Results for films that contain oxygen: mean nearest-neighbour distance and surface energy

We calculated the mean nearest-neighbour distance and surface energy of 10 films that contain oxygen with PET-OMat-S, using UPET 0.3.1, and collect the values below.

```
crystal,crystal structure,film,mean nearest-neighbour distance (Å),surface energy (J/m²)
SiO2(0001),P3_221,5.5 Å,1.582,2.23
ZrGeO4(001),I4_1/a,5.3 Å,1.849,0.82
VO2(001),rutile,7.1 Å,1.853,1.51
TiVO4(100),Cmmm,9.7 Å,1.877,0.71
RuO2(001),rutile,7.7 Å,1.901,1.83
HfTiO4(001),C2/m,13.0 Å,1.908,1.15
NbVO4(100),P-42_1m,9.4 Å,1.927,0.90
ZrO2(100),P4_2/nmc,9.1 Å,2.066,1.36
Mg2ZnO3(001),Immm,17.9 Å,2.092,2.01
Y2O3(0001),R-3c,14.9 Å,2.199,1.29
```

In these data, the mean nearest-neighbour distance does not follow the surface energy in any clear way. Among the 3 crystals that contain vanadium, the surface energy averages 1.04 J/m². Outside this group the average is 1.53 J/m².